Below are 13 crystals of space group I4/mmm that contain oxygen. For each, the table gives band gap, shear modulus and Debye temperature, calculated with PBEsol in the unnamed code.

```
crystal,band gap (eV),shear modulus (GPa),elastic Debye temperature (K)
K2La2Si3O10,2.685,70.61,544.78
Ba3In2Cl2O5,1.653,33.67,299.72
CsRbK2Nb4O12,1.469,118.78,653.03
KCuO,1.210,14.99,260.40
CsAuO,1.198,9.88,130.62
Ba3Ga2O6,0.960,48.35,368.20
Ba8Sb4H2O,0.523,21.56,206.18
Ba2Fe2H2Se2O,0.000,31.99,297.71
Sr2AlO4,0.000,60.84,497.36
Ba2Ti2S5O,0.000,48.89,400.50
Sr2Ti2P2OF2,0.000,49.15,438.60
Ba2Fe2Se2OF2,0.000,34.56,301.43
Mg4Bi2O,0.000,25.71,248.10
```

The highest Debye temperature belongs to CsRbK2Nb4O12 (653.03 K). The lowest Debye temperature belongs to CsAuO (130.62 K). Look at shear modulus and Debye temperature side by side. A higher shear modulus usually comes with a higher Debye temperature. Not every crystal fits. Ba8Sb4H2O has a higher shear modulus than KCuO (21.56 GPa against 14.99 GPa), but a lower Debye temperature (206.18 K against 260.40 K). With PBEsol, calculated band gaps tend to be smaller than measured values.